Calculated with PBE in FLEUR MaX-R8.1: band gaps of 13 crystals with the zinc-blende structure. Structures come from an earlier relaxation with r2SCAN. Unlike the other columns, the mean atomic mass needs no calculation. The formula fixes it.

```
crystal  mean atomic mass (u)  band gap (eV)
AuI                       162           0.00
InSb                      118           0.00
ZnTe                       96           1.23
GaSb                       96           0.00
CuI                        95           1.18
InP                        73           0.60
GaAs                       72           0.48
MgSe                       52           2.66
AlAs                       51           1.46
GaP                        50           1.60
MgS                        28           3.46
AlN                        20           3.32
SiC                        20           1.36
```

GaP 1.60 eV, GaAs 0.48 eV, GaSb 0.00 eV. Down the group, the band gap falls at each step. Mostly, the mean atomic mass is lower in crystals whose band gap is larger. Against the trend, ZnTe has a larger band gap than GaAs, 1.23 eV against 0.48 eV, and a mean atomic mass that is higher, 96 u against 72 u. Likewise, MgSe does not follow the rule when set against SiC. Its band gap is larger (2.66 eV against 1.36 eV), but its mean atomic mass is higher (52 u against 20 u).